Here we have 13 crystals that contain hydrogen. Their volume per atom and density were computed with PBE, using VASP. The formula alone gives the mean atomic mass, so that column does not depend on the calculations.

```
crystal   structure  mean atomic mass (u)  volume per atom (Å³)  density (g/cm³)
DyAgH2     I4_1/amd                 68.10                  13.1              8.6
Na2Te2H      P4/mmm                 60.44                  27.8              3.6
Mo3H2         P-3m1                 57.97                  11.1              8.7
CdH       rock salt                 56.71                  14.2              6.6
SnH2       I4_1/amd                 40.24                  14.2              4.7
SmH3             P1                 38.35                   9.9              6.5
ErH4          Pm-3m                 34.26                  13.6              4.2
MgWH5        P6/mmm                 30.46                  11.7              4.3
SnH3     Cu3Au type                 30.43                   9.3              5.4
NaCuH3         P2_1                 17.91                   8.6              3.5
AlH            R-3m                 13.99                   9.5              2.5
CaH3     Cu3Au type                 10.78                   9.9              1.8
TiH5           Pmmm                  8.82                   9.5              1.5
```

There is a clear tendency in the table for a higher mean atomic mass to come with a higher density. The tendency does not hold for Na2Te2H and SmH3. The mean atomic mass is 60.44 u for Na2Te2H and 38.35 u for SmH3, while the density is 3.6 g/cm³ and 6.5 g/cm³ respectively, so the density of Na2Te2H is lower. Although the atoms of Na2Te2H are heavier than those of SmH3, Na2Te2H is the less dense of the two. This comes down to volume per atom: 27.8 Å³ for Na2Te2H against 9.9 Å³ for SmH3. At one end of the density range we find Mo3H2 with 8.7 g/cm³, and at the other end TiH5 with 1.5 g/cm³.